**Calculated mean nearest-neighbour distance and work function for films that contain copper**

This file holds mean nearest-neighbour distance and work function for 10 films that contain copper. The values come from PBE+D3(BJ) calculations run in CP2K.

| crystal | crystal structure | film | mean nearest-neighbour distance (Å) | work function (eV) |
|---|---|---|---|---|
| Al4Cu(001) | – | 12 Å, Al at the surface | 2.630 | 4.2 |
| SrCuO2(001) | Cmcm | 5.9 Å | 2.047 | 3.4 |
| Al3CuAg(11-20) | P3m1 | 6.3 Å | 2.531 | 4.6 |
| Al3CuSn(001) | – | 12 Å, Sn at the surface | 2.688 | 4.0 |
| CuSn(10-10) | NiAs type | 7.1 Å | 2.579 | 4.2 |
| CuSb(001) | – | 7 Å, Sb at the surface | 2.530 | 3.1 |
| CuSn4(010) | Ccce | 12.1 Å | 2.756 | 4.0 |
| AlCu(001) | – | 7 Å, Al at the surface | 2.530 | 4.5 |
| CuTe(110) | rock salt | 5.7 Å | 2.677 | 4.5 |
| Al3InCu(001) | – | 12 Å, In at the surface | 2.660 | 3.9 |

Knowing the mean nearest-neighbour distance of a crystal here does not help predict its work function.